We start with 8 crystals of space group R3m that contain tungsten. Their mean nearest-neighbour distance, band gap and density were calculated with LDA in Quantum ESPRESSO, and the table shows the results. The mean atomic mass was not obtained from the calculations but simply worked out from each formula.

<table>
<tr><th>crystal</th><th>mean nearest-neighbour distance (Å)</th><th>band gap (eV)</th><th>density (g/cm³)</th><th>mean atomic mass (u)</th></tr>
<tr><td>TaCuIr3W</td><td>2.533</td><td>0.000</td><td>19.235</td><td>167.5</td></tr>
<tr><td>TaCuRh3W</td><td>2.527</td><td>0.000</td><td>14.525</td><td>122.8</td></tr>
<tr><td>WSe2</td><td>2.511</td><td>0.868</td><td>9.706</td><td>113.9</td></tr>
<tr><td>WTeS</td><td>2.506</td><td>0.413</td><td>9.456</td><td>114.5</td></tr>
<tr><td>TaCo3CuW</td><td>2.428</td><td>0.000</td><td>14.194</td><td>100.9</td></tr>
<tr><td>WS2</td><td>2.389</td><td>0.829</td><td>8.056</td><td>82.7</td></tr>
<tr><td>TaWN</td><td>2.139</td><td>0.000</td><td>17.099</td><td>126.3</td></tr>
<tr><td>WO2</td><td>2.025</td><td>0.995</td><td>10.812</td><td>71.9</td></tr>
</table>

- Crystals with a higher mean atomic mass tend to have a smaller band gap, although the trend is not strict.
- One exception is worth pointing out: WTeS has a higher mean atomic mass than TaCo3CuW (114.5 u against 100.9 u), but its band gap is larger, 0.413 eV compared with 0.000 eV.
- In mean atomic mass, WSe2 and WTeS hardly differ (113.9 u and 114.5 u). In band gap, on the other hand, they are clearly different (0.868 eV and 0.413 eV).